# Results for elemental crystals: density, density of states near the Fermi level and mean nearest-neighbour distance

This table collects 12 elemental crystals. Their density, density of states near the Fermi level and mean nearest-neighbour distance were calculated with GPAW at the WC level.

```
crystal  structure  density (g/cm³)  DOS within 0.2 eV of the Fermi level (states/eV per atom)  mean nearest-neighbour distance (Å)
W              fcc            19.01                                                      1.262                                 2.83
Ag             fcc            10.69                                                      0.263                                 2.87
Cu             hcp             9.16                                                      0.325                                 2.53
Nb             fcc             8.50                                                      1.477                                 2.95
Sb             bcc             7.80                                                      0.604                                 3.23
Zn             hcp             7.72                                                      0.199                                 2.64
Zr             fcc             6.80                                                      1.438                                 3.16
Sn            Ia-3             6.32                                                      0.302                                 2.85
Ge         diamond             5.24                                                      0.021                                 2.46
Al             fcc             2.75                                                      0.393                                 2.85
Ca             fcc             1.64                                                      1.296                                 3.86
Li             fcc             0.56                                                      0.499                                 3.08
```

There is a general trend in the table for the mean nearest-neighbour distance to be larger where the density of states near the Fermi level is higher. One exception is W. Its density of states near the Fermi level is higher than that of Ag (1.262 states/eV per atom against 0.263 states/eV per atom), yet its mean nearest-neighbour distance is smaller (2.83 Å against 2.87 Å). Among the crystals in the table, Nb has the highest density of states near the Fermi level at 1.477 states/eV per atom, and Ge has the lowest at 0.021 states/eV per atom.